**Calculated bulk modulus, lattice parameter a and shear modulus of crystals of space group I-42m that contain antimony**

The table gives calculated values for 6 crystals of space group I-42m that contain antimony. It shows the bulk modulus, lattice parameter a and shear modulus. We used MACE-MPA-0 in MACE for all of them.

| crystal | bulk modulus (GPa) | a (Å) | shear modulus (GPa) |
|---|---|---|---|
| Al4GeSb2Te | 52.40 | 6.1115 | 23.9 |
| Ga4GeSb2Te | 47.83 | 6.1060 | 23.5 |
| Mn4CoNiCu2Sb4 | 82.38 | 5.9696 | 42.0 |
| In2CdGeSb4 | 42.36 | 6.5413 | 16.1 |
| In4SbP3 | 59.53 | 6.1359 | 24.0 |
| In4SbAsP2 | 54.48 | 6.1895 | 21.5 |

The shear modulus and the lattice parameter a tend to move in opposite directions. A crystal with a higher shear modulus usually has a smaller lattice parameter a. The trend does not hold for In4SbP3 and Ga4GeSb2Te. In4SbP3 has a shear modulus of 24.0 GPa and Ga4GeSb2Te one of 23.5 GPa. Still, the lattice parameter a of In4SbP3 is larger: 6.1359 Å against 6.1060 Å.